Summary of volume per atom and density across crystals that contain tantalum

Calculated volume per atom and density for 18 crystals that contain tantalum are tabulated here. Method: LDA, program: SIESTA 5.4.2. Only the mean atomic mass is not computed here. It is derived from the formula.

```
crystal,structure,volume per atom (Å³),mean atomic mass (u),density (g/cm³)
TaAsO4,Cmmm,11.871,53.31,7.457
TaP,I4_1md,15.153,105.96,11.612
TaNbMo2As8,Cm,17.101,88.76,8.619
Ba3Ta2PbO9,P-3m1,15.277,75.01,8.152
ZrTa2C3,C2/c,11.291,81.53,11.989
TiTaC2,P2/m,10.259,63.21,10.231
TaMo,Cmmm,16.024,138.45,14.347
Ta2NbWO8,Pmmm,11.233,63.89,9.444
TaNbSi,Fmmm,15.580,100.65,10.727
HfTa3,P-6m2,18.148,180.33,16.500
TaNb3N4,R-3m,10.372,64.46,10.320
Ta3NbO10,Cm,13.451,56.84,7.016
TaAs,P6_3/mmc,20.895,127.94,10.167
TaSeS,P3m1,18.949,97.33,8.529
TaNbO4,Pmmm,11.415,56.31,8.191
Ta3Al4Ni2,C222,14.683,85.35,9.653
BaTaO3,cubic perovskite,13.190,73.26,9.223
Ta2IrW,Heusler,15.814,184.49,19.372
```

In most cases a larger volume per atom comes with a higher mean atomic mass. The comparison between TaAsO4 and TaNb3N4 breaks the pattern. The volume per atom is 11.871 Å³ for TaAsO4 and 10.372 Å³ for TaNb3N4, but the mean atomic mass of TaAsO4, 53.31 u, is lower than the 64.46 u found for TaNb3N4. A similar volume per atom does not ensure a similar mean atomic mass: TaNbSi and Ta2IrW have 15.580 Å³ and 15.814 Å³, yet 100.65 u and 184.49 u. The volume per atom is largest for TaAs and smallest for TiTaC2, at 20.895 Å³ and 10.259 Å³.